Results for crystals of space group Pmmm that contain sulfur: volume per atom, formation energy and lattice parameter b

Listed below are the volume per atom, formation energy and lattice parameter b of 12 crystals of space group Pmmm that contain sulfur. The numbers come from calculations with r2SCAN as the method and the unnamed code as the code.

\begin{tabular}{lrrr}
\hline
crystal & volume per atom (Å³) & formation energy (eV/atom) & b (Å) \\
\hline
MgZnCd2S4 & 18.80 & -0.9233 & 5.321 \\
Zr3HfS8 & 20.31 & -1.5103 & 6.247 \\
Ge4Se3S & 21.56 & -0.1345 & 5.571 \\
Cd4Se3S & 22.30 & -0.6746 & 5.632 \\
Sn4Se3S & 26.60 & -0.4033 & 5.976 \\
SnPb3Se2S2 & 27.61 & -0.5988 & 6.034 \\
Pb4Se3S & 28.78 & -0.6790 & 6.133 \\
Ge3Pb3Te5S & 30.06 & -0.1555 & 6.190 \\
Cd3Pb3Te5S & 30.28 & -0.4147 & 6.158 \\
Pb2TeS & 30.78 & -0.5585 & 6.327 \\
Pb6Te3SeS2 & 31.29 & -0.5584 & 6.347 \\
Sn3Pb3Te5S & 32.39 & -0.3731 & 6.400 \\
\hline
\end{tabular}

The volume per atom spans from 18.80 Å³ for MgZnCd2S4 to 32.39 Å³ for Sn3Pb3Te5S. Crystals with a larger volume per atom tend to have a larger lattice parameter b as well. The tendency does not hold for SnPb3Se2S2 compared with Zr3HfS8. With 27.61 Å³ its volume per atom is larger than the 20.31 Å³ of Zr3HfS8, while its lattice parameter b of 6.034 Å is smaller than 6.247 Å. For the 7 crystals that contain lead, the volume per atom averages 30.17 Å³. The others average 21.91 Å³. Moving one element down its group gives the series Ge4Se3S 21.56 Å³, Sn4Se3S 26.60 Å³, Pb4Se3S 28.78 Å³, and the volume per atom rises throughout.